Sheets that contain tin: energy above the bulk and mean nearest-neighbour distance from calculation

Each of the 11 sheets that contain tin in this table has its energy above the bulk and mean nearest-neighbour distance from a MACE-MPA-0+D3(BJ) calculation run in MACE 0.3.16.

```
crystal             form  energy above the bulk (J/m²)  mean nearest-neighbour distance (Å)
PtSnSe2S2   single layer                          0.47                                 2.48
ZrTiSn2S8   single layer                          0.46                                 2.50
Ti2Sn3S10   single layer                          0.45                                 2.49
ZrSnS4          2 layers                          0.44                                 2.57
Hf3SnSe2S6  single layer                          0.41                                 2.57
ZnSnSe2         3 layers                          0.41                                 2.55
Hf4TiSnS12  single layer                          0.40                                 2.51
ZrSn2S6         2 layers                          0.40                                 2.57
HfSn2S6         2 layers                          0.39                                 2.56
Sn3Se5S     single layer                          0.38                                 2.67
Sn4Se3S5        2 layers                          0.37                                 2.61
```

No other crystal in the table reaches the mean nearest-neighbour distance of Sn3Se5S, 2.67 Å, and none falls below that of PtSnSe2S2, 2.48 Å. As a rule, though not without exceptions, the mean nearest-neighbour distance is smaller where the energy above the bulk is higher. ZrSnS4 and Hf4TiSnS12 do not fit the pattern. The energy above the bulk of ZrSnS4, 0.44 J/m², is higher than that of Hf4TiSnS12, 0.40 J/m², but its mean nearest-neighbour distance is larger: 2.57 Å versus 2.51 Å.